Listed below are 7 crystals of space group I4_1/a that contain oxygen together with their lattice parameter c, density and volume per atom. The values come from SevenNet-l3i5 calculations performed in SevenNet.

| crystal | c (Å) | density (g/cm³) | volume per atom (Å³) |
|---|---|---|---|
| SrMoO4 | 12.19 | 4.48 | 15.30 |
| YVO4 | 11.33 | 4.60 | 12.26 |
| NaReO4 | 11.85 | 5.08 | 14.90 |
| NbAlO4 | 10.41 | 5.08 | 10.02 |
| YNbO4 | 11.16 | 5.29 | 12.86 |
| YMn2O4 | 9.86 | 5.32 | 11.72 |
| GeSnO4 | 10.94 | 6.53 | 10.82 |

The lattice parameters c and volumes per atom broadly follow each other: where the lattice parameter c is larger, the volume per atom is mostly larger too. One departure concerns YVO4 and YNbO4. The lattice parameter c is 11.33 Å for YVO4 and 11.16 Å for YNbO4, while the volume per atom is 12.26 Å³ and 12.86 Å³ respectively, so the volume per atom of YVO4 is smaller despite the larger lattice parameter c. Among the crystals listed, SrMoO4 has the largest lattice parameter c, at 12.19 Å, while YMn2O4 has the smallest, at 9.86 Å.